For each of 10 oxygen interstitials in crystals that contain platinum, the density of states near the Fermi level and defect formation energy were calculated using r2SCAN as implemented in VASP, and the results are collected in the following table.

| crystal | crystal structure | defect | DOS within 0.4 eV of the Fermi level (states/eV per atom) | defect formation energy (eV) |
|---|---|---|---|---|
| ThLaPt4Si4 | Cmmm | O interstitial, cell of 31 atoms | 0.425 | −3.15 |
| YGa3Pt | I-4m2 | O interstitial, cell of 26 atoms | 0.337 | −2.51 |
| PtSn4 | Ccce | O interstitial, cell of 31 atoms | 0.298 | −1.89 |
| Pd2PtIrSi4 | Pm | O interstitial, cell of 33 atoms | 0.190 | −1.15 |
| Cu3Pt | Cu3Au type | O interstitial, cell of 33 atoms | 0.382 | 0.02 |
| NaPt2 | cubic Laves | O interstitial, cell of 25 atoms | 0.408 | 0.49 |
| MnPt7 | Fm-3m | O interstitial, cell of 33 atoms | 0.938 | 1.02 |
| CuPt2W | P4/mmm | O interstitial, cell of 33 atoms | 0.502 | 1.30 |
| PtRu | P4/mmm | O interstitial, cell of 33 atoms | 1.298 | 1.86 |
| NbPt8 | I4/mmm | O interstitial, cell of 28 atoms | 0.739 | 1.93 |

The defect formation energy ranges from −3.15 eV for the O interstitial in ThLaPt4Si4 to 1.93 eV for the O interstitial in NbPt8. The defect formation energy and the density of states near the Fermi level are positively correlated in this set, in that a higher defect formation energy usually goes together with a higher density of states near the Fermi level. The O interstitial in Pd2PtIrSi4 and the O interstitial in ThLaPt4Si4 depart from this trend: the O interstitial in Pd2PtIrSi4 has the higher defect formation energy (−1.15 eV against −3.15 eV), yet its density of states near the Fermi level is lower (0.190 states/eV per atom against 0.425 states/eV per atom). The defect energies correspond to neutral defects, referenced to the pure elements for any atoms added or removed.